Here are 9 point defects in crystals that contain oxygen. The maximum gap near the Fermi level and substitution energy in each row come from PBEsol calculations run in CP2K 2026.2.

```
crystal    crystal structure                                                             defect  max. gap near the Fermi level (eV)  substitution energy (eV)
SiO2                      P1                                         Se-doped, cell of 60 atoms                                4.27                       4.4
ZrHfO4                    Pc                                          Y-doped, cell of 24 atoms                                3.97                       2.4
Mg3ZnO4                 R-3m                                          H-doped, cell of 32 atoms                                3.43                       6.1
ScTaO4                I4_1md                                         Zr-doped, cell of 36 atoms                                3.18                       1.4
LaAlO3                  R-3c                                         Nb-doped, cell of 40 atoms                                2.93                       6.5
ZrTiPb2O6               P4mm                                         Cl-doped, cell of 30 atoms                                2.43                       3.5
BaTi2PbO6               I4mm                                         Zr-doped, cell of 30 atoms                                1.78                      -0.7
AlGaIn2O6                 R3                                         Cd-doped, cell of 40 atoms                                1.51                       4.1
SnSiO4                  Cmmm  Bi-doped, +2% biaxial strain in the (001) plane, cell of 24 atoms                                0.86                       2.8
```

The maximum gap near the Fermi level ranges from 0.86 eV for Bi-doped SnSiO4 up to 4.27 eV for Se-doped SiO2. In this table the maximum gap near the Fermi level and the substitution energy show no clear relation.